For 6 crystals of the CdI2 type that contain nickel, the Fermi velocity, mean nearest-neighbour distance, maximum atomic spin moment and lattice parameter c given below were computed with VASP at the PBEsol level.

\begin{tabular}{lrrrr}
\hline
crystal & mean Fermi velocity (×10⁵ m/s) & mean nearest-neighbour distance (Å) & max. spin moment of an atom (μB) & c (Å) \\
\hline
CoNi2 & 3.09 & 2.44 & 1.67 & 6.01 \\
Co2Ni & 3.35 & 2.43 & 1.60 & 6.01 \\
Ni2Rh & 2.75 & 2.49 & 0.73 & 6.13 \\
FeNi2 & 3.44 & 2.46 & 2.44 & 6.06 \\
Ni2Pt & 2.82 & 2.49 & 0.71 & 6.17 \\
Ni2Pd & 2.54 & 2.48 & 0.72 & 6.16 \\
\hline
\end{tabular}

The maximum atomic spin moment ranges from 0.71 μB for Ni2Pt to 2.44 μB for FeNi2. In general, the maximum atomic spin moment is smaller where the lattice parameter c is larger, although the relation is not strict. A counterexample is given by FeNi2 and Co2Ni. With a lattice parameter c of 6.06 Å, FeNi2 exceeds Co2Ni (6.01 Å) in this respect, but its maximum atomic spin moment, 2.44 μB, is larger than the 1.60 μB found for Co2Ni.